Listed are 10 crystals with the wurtzite structure with their Debye temperature, elastic constant C44 and lattice parameter c, as calculated with SevenNet-0 in SevenNet 0.13.0.

```
crystal  elastic Debye temperature (K)  C44 (GPa)   c (Å)
MgO                             577.29      49.46  5.1763
InN                             354.15      42.63  5.8042
MgS                             377.62      20.22  6.5348
ZnSe                            245.86      19.77  6.6640
MgSe                            276.43      17.95  6.9166
InAs                            188.35      15.17  7.1583
ZnTe                            182.37      13.74  7.1581
InSb                            155.52      11.37  7.7110
CdSe                            164.92      11.06  7.1834
WN                              255.41       7.69  6.4607
```

- The largest lattice parameter c is found for InSb and the smallest lattice parameter c for MgO, at 7.7110 Å and 5.1763 Å.
- The lattice parameter c and the Debye temperature largely run against each other: a larger lattice parameter c usually comes with a lower Debye temperature.
- Against this tendency, MgS has a larger lattice parameter c than InN (6.5348 Å against 5.8042 Å) and still a higher Debye temperature (377.62 K against 354.15 K).
- Averaged over the 3 crystals that contain magnesium, the lattice parameter c is 6.2092 Å. For the rest it is 6.8771 Å.